A table of density and lattice parameter a for crystals with the zinc-blende structure

For 11 crystals with the zinc-blende structure, the density and lattice parameter a were computed with r2SCAN+rVV10 in VASP, and the results appear in the table. The mean atomic mass in the table was not a result of the calculations. It followed directly from the chemical formula.

```
crystal  density (g/cm³)  a (Å)  mean atomic mass (u)
HgTe                 7.6   6.61                164.09
HgSe                 7.9   6.16                139.78
PtSe                10.2   5.63                137.03
SnTe                 4.5   7.13                123.16
CdTe                 5.7   6.53                120.00
CuI                  5.9   5.99                 95.22
InAs                 5.6   6.09                 94.87
GaAs                 5.3   5.65                 72.32
BeTe                 5.0   5.65                 68.31
NiO                  5.7   4.42                 37.35
LiF                  2.2   4.26                 12.97
```

Crystals with a larger lattice parameter a mostly had a higher mean atomic mass as well. A counterexample came from InAs and PtSe: with 6.09 Å the lattice parameter a of InAs was larger than the 5.63 Å of PtSe, but its mean atomic mass of 94.87 u was lower than 137.03 u. SnTe and HgSe likewise went against the trend. With 7.13 Å, SnTe had a larger lattice parameter a than HgSe with 6.16 Å, while the mean atomic mass of SnTe, 123.16 u, was lower than that of HgSe, 139.78 u. For the 4 crystals that contain tellurium, the average lattice parameter a was 6.48 Å. The remaining crystals averaged 5.46 Å.